Calculated density and volume per atom, elemental crystals

The table lists the density and volume per atom of 8 elemental crystals. All values were calculated with r2SCAN+D4 in VASP 6.6.1.

```
crystal  structure  density (g/cm³)  volume per atom (Å³)
Ag             fcc           10.507                 17.05
Ag            R-3m           10.495                 17.07
Sb             hcp            6.899                 29.31
Te          P3_121            6.123                 34.60
As            R-3m            5.710                 21.79
S           P3_221            2.205                 24.14
Rb             hcp            1.506                 94.27
Rb        I4_1/amd            1.476                 96.16
```

The largest volume per atom in the table belonged to Rb (I4_1/amd) (96.16 Å³), the smallest to Ag (fcc) (17.05 Å³). In most pairs of crystals, the one with the higher density had the smaller volume per atom. Sb and As did not fit this. The density of Sb was higher (6.899 g/cm³ against 5.710 g/cm³), but its volume per atom, 29.31 Å³, was larger than the 21.79 Å³ of As. Compared with As, Sb has more volume per atom yet a higher density. Its atoms weigh 122 u on average, against 75 u for those of As, and this difference accounts for the result.